The mean nearest-neighbour distance, band gap and density below are computed values. We got them with rev-vdW-DF2 in CP2K 2026.2, for 10 crystals that contain caesium. One column doesn't come from the calculations: the mean atomic mass. You get that from the formula.

```
crystal                 mean nearest-neighbour distance (Å)  band gap (eV)  density (g/cm³)  mean atomic mass (u)
CsSnBr3 (Pnma)                                       3.0928           2.42            4.371                  98.3
CsRbScTlCl6 (F-43m)                                  2.8179           3.30            3.401                  68.0
CsRbPdBr5Cl (Imm2)                                   2.7460           0.34            4.395                  84.4
Cs3RbBr4 (Im-3m)                                     3.6884           4.13            4.319                 100.5
CsRbNaScF6 (P4_2/mmc)                                2.2778           6.93            3.939                  40.0
Cs4Sn4BrCl11 (Pm)                                    2.9199           2.68            3.708                  73.8
CsRbTlBiCl6 (F-43m)                                  3.0171           1.87            3.755                  84.4
CsOs2O6 (Fd-3m)                                      2.0521           0.00            7.689                  67.7
CsF (rock salt)                                      3.0233           5.24            4.564                  76.0
Cs2SnPbBr2Cl4 (I4/mmm)                               3.0779           1.18            3.890                  89.3
```

Which crystal has the largest mean nearest-neighbour distance? That's Cs3RbBr4, at 3.6884 Å. The smallest belongs to CsOs2O6, at 2.0521 Å. Put the mean nearest-neighbour distance next to the mean atomic mass. Mostly, when one goes up, so does the other. Here's an exception. The mean nearest-neighbour distance of Cs4Sn4BrCl11, 2.9199 Å, is larger than the 2.7460 Å of CsRbPdBr5Cl. Even so, the mean atomic mass of Cs4Sn4BrCl11 is lower: 73.8 u, where CsRbPdBr5Cl has 84.4 u.